**Comparing point defects in crystals that contain selenium by maximum shift of a host atom, outward shift of the neighbours and defect formation energy**

Below are 9 point defects in crystals that contain selenium with their maximum shift of a host atom, outward shift of the neighbours and defect formation energy, as calculated in UPET with PET-MAD-S 1.6+D3(BJ).

| crystal | crystal structure | defect | max. shift of a host atom (Å) | mean outward shift of neighbours (Å) | defect formation energy (eV) |
|---|---|---|---|---|---|
| ZnCdSeS | P3m1 | Se-on-S antisite, cell of 36 atoms | 0.08 | 0.08 | 0.186 |
| Mo4TeSe4S3 | Cm | Te-on-Se antisite (site 4 of 4), cell of 24 atoms | 0.09 | 0.06 | 0.735 |
| Bi2Se3 | Pnma | Bi-on-Se antisite (site 2 of 3), cell of 40 atoms | 0.17 | 0.06 | 1.075 |
| Ga4SeS3 | P3m1 | Se-on-S antisite (site 1 of 3), cell of 32 atoms | 0.03 | 0.03 | 0.322 |
| WTeSe | P6_3mc | W vacancy, cell of 23 atoms | 0.23 | -0.01 | 2.481 |
| KMo3Se3 | P6_3/m | Mo vacancy, cell of 27 atoms | 0.18 | -0.04 | 1.608 |
| TiSn2Se3S3 | P3m1 | S-on-Sn antisite (site 1 of 2), cell of 36 atoms | 0.10 | -0.08 | 2.670 |
| Al2SeS | P-6m2 | S vacancy, cell of 31 atoms | 0.22 | -0.22 | 4.388 |
| GeSn2Se6 | C2/m | Sn vacancy, cell of 26 atoms | 2.24 | -0.41 | 2.229 |

The Se-on-S antisite in ZnCdSeS comes out with the largest outward shift of the neighbours, at 0.08 Å, while the Sn vacancy in GeSn2Se6 has the smallest outward shift of the neighbours, at -0.41 Å. There is a rough trend that the outward shift of the neighbours is smaller where the defect formation energy is higher. The trend breaks for the S-on-Sn antisite in TiSn2Se3S3 and the Sn vacancy in GeSn2Se6. The S-on-Sn antisite in TiSn2Se3S3 has a defect formation energy of 2.670 eV and the Sn vacancy in GeSn2Se6 one of 2.229 eV, yet the outward shift of the neighbours is -0.08 Å for the S-on-Sn antisite in TiSn2Se3S3 and -0.41 Å for the Sn vacancy in GeSn2Se6, so larger for the S-on-Sn antisite in TiSn2Se3S3.

The defect energies refer to neutral defects, with atoms taken from or given to the pure elements.